# Computed elastic constant C13, shear modulus and volume per atom for crystals that contain scandium

Using UPET with PET-MAD-S 1.6, I obtained the elastic constant C13, shear modulus and volume per atom of 8 crystals that contain scandium, listed in the table below.

| crystal | structure | C13 (GPa) | shear modulus (GPa) | volume per atom (Å³) |
|---|---|---|---|---|
| Lu2ScTl9 | P-3m1 | 38 | 11.17 | 25.330 |
| ScZn2Te3H | P-6m2 | 40 | 23.11 | 20.817 |
| Sc2Zr2Al3 | P6/mmm | 43 | 57.03 | 20.099 |
| Sc2CS | R3m | 49 | 19.21 | 20.032 |
| ScInBiN3 | I4mm | 107 | 69.58 | 13.726 |
| YSc2InN4 | I4/mmm | 113 | 122.44 | 12.581 |
| ScInN2 | P-3m1 | 95 | 126.80 | 11.906 |
| ScZrN2 | R-3m | 116 | 157.37 | 11.713 |

I obtain the largest volume per atom for Lu2ScTl9, with 25.330 Å³, and the smallest for ScZrN2, with 11.713 Å³. There is a general tendency for the volume per atom to be smaller when the elastic constant C13 is higher.

The tendency does not hold for ScInBiN3 and ScInN2. The elastic constant C13 of ScInBiN3 is higher (107 GPa, against 95 GPa for ScInN2). Its volume per atom is larger (13.726 Å³, against 11.906 Å³). Averaged over the 4 crystals that contain nitrogen, the volume per atom is 12.482 Å³. For the remaining crystals, the mean is 21.569 Å³.

These calculations do not show whether all of these crystals can be made. Some of them exist only on paper.